### Computed c-axis product of resistivity and mean free path and density of states near the Fermi level for crystals of space group P4/mmm that contain ruthenium

We calculate c-axis product of resistivity and mean free path and density of states near the Fermi level for 11 crystals of space group P4/mmm that contain ruthenium with PBEsol, running VASP, and list the results below. Unlike the other columns, the mean atomic mass is read off the formula rather than computed.

```
crystal   mean atomic mass (u)  c-axis product of resistivity and mean free path (×10⁻¹⁶ Ω m²)  DOS within 0.2 eV of the Fermi level (states/eV per atom)
NiPt2Ru                 137.48                                                            5.02                                                       1.54
NbRuMo2                  96.47                                                            6.19                                                       1.03
TaCo2Ru                  99.97                                                            5.69                                                       1.02
AlRu2Mo3                 86.16                                                           22.83                                                       0.74
Ti2RuMo                  73.19                                                            8.19                                                       0.73
AlRu2Mo                  81.27                                                            8.15                                                       0.65
Al3RhRu2                 64.33                                                           10.11                                                       0.61
Co2RuSi3                 50.53                                                           37.12                                                       0.52
NbAl2Ru3                 75.01                                                           11.88                                                       0.40
TaAl2Ru3                 89.69                                                           12.66                                                       0.36
NiRuSi4                  45.35                                                           19.22                                                       0.35
```

The table shows the c-axis product of resistivity and mean free path mostly running against the density of states near the Fermi level: higher density of states near the Fermi level, smaller c-axis product of resistivity and mean free path. Compare AlRu2Mo3 with Al3RhRu2: the density of states near the Fermi level of AlRu2Mo3 is higher (0.74 states/eV per atom against 0.61 states/eV per atom), and still its c-axis product of resistivity and mean free path is larger, at 22.83 ×10⁻¹⁶ Ω m² against 10.11 ×10⁻¹⁶ Ω m².

Among these crystals, Co2RuSi3 shows the largest c-axis product of resistivity and mean free path (37.12 ×10⁻¹⁶ Ω m²), while NiPt2Ru shows the smallest (5.02 ×10⁻¹⁶ Ω m²). A close match in density of states near the Fermi level (0.74 states/eV per atom for AlRu2Mo3, 0.73 states/eV per atom for Ti2RuMo) goes with a clear difference in c-axis product of resistivity and mean free path (22.83 ×10⁻¹⁶ Ω m² against 8.19 ×10⁻¹⁶ Ω m²).